The table lists work function and density of states near the Fermi level for 13 films that contain vanadium. All values were calculated with r2SCAN in the unnamed plane-wave code. The structures used here had earlier been relaxed with PBE.

```
crystal            crystal structure                    film  work function (eV)  DOS within 0.2 eV of the Fermi level (states/eV per atom)
V2SO3(100)                         –   9 Å, S at the surface                6.23                                                       0.28
VO2(100)                    P4_2/mnm                   6.9 Å                6.06                                                       0.37
Sc4V3In2N9(10-10)                  –  8 Å, In at the surface                4.80                                                       0.19
TiVCo2Si2(100)                Pmn2_1                   3.6 Å                4.63                                                       0.97
VSiC2(11-20)                    P3m1                   4.7 Å                4.61                                                       0.37
VNi4Mo(110)                     C2/m                   9.8 Å                4.47                                                       0.90
VRuN(100)                      I-4m2                   8.1 Å                4.18                                                       0.66
VSiGe(110)                      F222                   4.1 Å                4.18                                                       0.60
TaVC2(11-20)                    R-3m                   9.2 Å                4.09                                                       0.41
Ta5V2N7(11-20)                     –  10 Å, V at the surface                3.90                                                       0.17
HfNb2VC4(11-20)                  R3m                   7.9 Å                3.69                                                       0.39
Nb4V2C3(110)                    C2/m                  12.0 Å                3.07                                                       0.58
LiLaVO4(100)                  P4/nmm                   3.8 Å                2.66                                                       0.24
```

Of all entries, TiVCo2Si2(100) has the highest density of states near the Fermi level (0.97 states/eV per atom) and Ta5V2N7(11-20) the lowest (0.17 states/eV per atom). The density of states near the Fermi level and the work function of these crystals vary independently, as far as the table shows. The 3 crystals that contain silicon have a mean density of states near the Fermi level of 0.65 states/eV per atom, the others one of 0.42 states/eV per atom.